The band gap and density of crystals that contain molybdenum

Using the unnamed code with r2SCAN+D3(BJ), the band gap and density were computed for 9 crystals that contain molybdenum. The table below summarises the results.

| crystal | structure | band gap (eV) | density (g/cm³) |
|---|---|---|---|
| NbWMo2Se8 | Pmm2 | 0.00 | 7.324 |
| ZrWMoO8 | P3m1 | 3.76 | 4.728 |
| TaMoC2 | P4/mmm | 0.00 | 11.737 |
| Sr2ZnMoO6 | I4/m | 2.49 | 5.849 |
| MoSeS | P-3m1 | 0.64 | 5.987 |
| Mo2Se3S | P-3m1 | 0.61 | 6.444 |
| WMo2S6 | Cm | 0.99 | 5.859 |
| Nb2WMoSe4S4 | Pm | 0.00 | 6.291 |
| WMoSe4 | Pmma | 1.00 | 8.041 |

A mean band gap of 0.45 eV was found for the 5 crystals that contain selenium, against 1.81 eV for the rest. On the whole, where the density was higher, the band gap was smaller. One exception was WMoSe4, whose density of 8.041 g/cm³ was higher than the 6.291 g/cm³ of Nb2WMoSe4S4, while its band gap, 1.00 eV, was larger than that of Nb2WMoSe4S4, 0.00 eV.